# Values of maximum gap near the Fermi level and defect formation energy in point defects in crystals that contain calcium

The 12 point defects in crystals that contain calcium in the table below were calculated with r2SCAN in VASP, and for each we give the maximum gap near the Fermi level and defect formation energy.

```
crystal     crystal structure                                            defect  max. gap near the Fermi level (eV)  defect formation energy (eV)
CaZnBiF                P4/nmm               Ca-on-Zn antisite, cell of 32 atoms                               0.580                        −0.784
Ca2Be4As3P                 Cm  P-on-As antisite (site 3 of 3), cell of 50 atoms                               0.940                        −0.216
CaMg2As2                P-3m1               Ca-on-Mg antisite, cell of 30 atoms                               1.696                        −0.165
CsCaH3       cubic perovskite                       H vacancy, cell of 39 atoms                               2.619                         1.350
CaI2                     Pnnm                 Ca interstitial, cell of 25 atoms                               3.925                         1.462
CaCN2                    R-3m                 Ca interstitial, cell of 33 atoms                               1.837                         2.243
Ca3GeO                   Imma       Ca vacancy (11-fold site), cell of 29 atoms                               0.320                         2.244
CaLiP                   P-62m                      Li vacancy, cell of 26 atoms                               1.786                         2.301
CaLa2S4                 I-42d                 La interstitial, cell of 29 atoms                               2.193                         4.146
CaCl2                    Pnnm                 Cl interstitial, cell of 25 atoms                               4.189                         5.103
K2CaC2O6                 R-3m                       C vacancy, cell of 32 atoms                               3.230                         7.886
SrCa2F6                I4/mmm                      Sr vacancy, cell of 35 atoms                               7.588                        14.909
```

Of all the entries, the Sr vacancy in SrCa2F6 reaches the highest defect formation energy (14.909 eV), while the Ca-on-Zn antisite in CaZnBiF has the lowest defect formation energy (−0.784 eV). Broadly, where the defect formation energy is higher, the maximum gap near the Fermi level is larger too. One exception is given by the Ca vacancy in Ca3GeO and the Ca-on-Mg antisite in CaMg2As2: the defect formation energy is higher for the Ca vacancy in Ca3GeO (2.244 eV) than for the Ca-on-Mg antisite in CaMg2As2 (−0.165 eV), while the maximum gap near the Fermi level is smaller for the Ca vacancy in Ca3GeO (0.320 eV) than for the Ca-on-Mg antisite in CaMg2As2 (1.696 eV). The defects considered here are neutral. Their energies are given for atoms exchanged with the pure elements.